How selenium-doped crystals compare in change in volume per atom and gap between filled and empty levels

For 10 selenium-doped crystals, we calculated the change in volume per atom and gap between filled and empty levels. The calculations used PBEsol and were carried out in the unnamed plane-wave code.

| crystal | crystal structure | defect | change in volume (%) | gap between filled and empty levels (eV) |
|---|---|---|---|---|
| Al5GaAs6 | Pmm2 | Se-doped, cell of 48 atoms | 0.187 | 0.000 |
| ZnSnAs2 | I-42d | Se-doped, cell of 32 atoms | 1.012 | 0.000 |
| HgTe | zinc blende | Se-doped, cell of 32 atoms | 0.048 | 0.000 |
| MgCN2 | R-3m | Se-doped, cell of 64 atoms | 3.091 | 0.000 |
| MgZn3O4 | P3m1 | Se-doped, cell of 32 atoms | 4.546 | 0.335 |
| ZnS | zinc blende | Se-doped, cell of 54 atoms | 1.261 | 1.190 |
| CuBS2 | I-42d | Se-doped, cell of 32 atoms | 1.174 | 1.575 |
| GeO2 | P4_2/mnm | Se-doped, cell of 48 atoms | 1.557 | 1.589 |
| Ba3SiO5 | I4/mcm | Se-doped, cell of 36 atoms | 5.602 | 3.442 |
| Li2O | Pnma | Se-doped, cell of 48 atoms | 7.977 | 4.869 |

- Among the crystals, 4 contain oxygen. Their mean gap between filled and empty levels is 2.559 eV, compared with 0.461 eV for the others.
- In most cases, the crystals with the larger change in volume per atom also show the larger gap between filled and empty levels.
- Se-doped MgCN2 and Se-doped CuBS2 break the pattern. The change in volume per atom of Se-doped MgCN2, 3.091 %, is larger than the 1.174 % of Se-doped CuBS2. Even so, its gap between filled and empty levels is smaller: 0.000 eV against 1.575 eV.